## Calculated values of distance to the site's neighbours and change in volume per atom for indium-doped crystals

I computed the distance to the site's neighbours and change in volume per atom of 9 indium-doped crystals at the r2SCAN level with the unnamed code, and the table below summarizes the values.

\begin{tabular}{lrrrr}
\hline
crystal & crystal structure & defect & mean distance to neighbours (Å) & change in volume (\%) \\
\hline
NbN & NiAs type & In-doped, cell of 36 atoms & 2.31 & 1.118 \\
Cu & fcc & In-doped, cell of 27 atoms & 2.61 & 3.079 \\
CoSi2 & fluorite & In-doped, cell of 48 atoms & 2.62 & 3.176 \\
NiSi2 & fluorite & In-doped, cell of 48 atoms & 2.63 & 4.325 \\
EuZn2Sb2 & P-3m1 & In-doped, −2\% biaxial strain in the (0001) plane, cell of 30 atoms & 2.82 & 0.604 \\
Al & I4/mmm & In-doped, cell of 36 atoms & 2.91 & 1.706 \\
Au & fcc & In-doped, cell of 27 atoms & 2.92 & 0.545 \\
Ag & fcc & In-doped, cell of 27 atoms & 2.93 & 1.073 \\
Ge2Sn3 & Cm & In-doped, cell of 30 atoms & 3.14 & -0.080 \\
\hline
\end{tabular}

Crystals with a larger change in volume per atom tend to have a smaller distance to the site's neighbours, although the trend is not without exceptions. The tendency does not hold for In-doped NiSi2 and In-doped NbN. The change in volume per atom of In-doped NiSi2 is larger (4.325 %, against 1.118 % for In-doped NbN). Its distance to the site's neighbours is larger (2.63 Å, against 2.31 Å). Of the crystals in the table, In-doped NiSi2 has the largest change in volume per atom (4.325 %) and In-doped Ge2Sn3 the smallest (-0.080 %).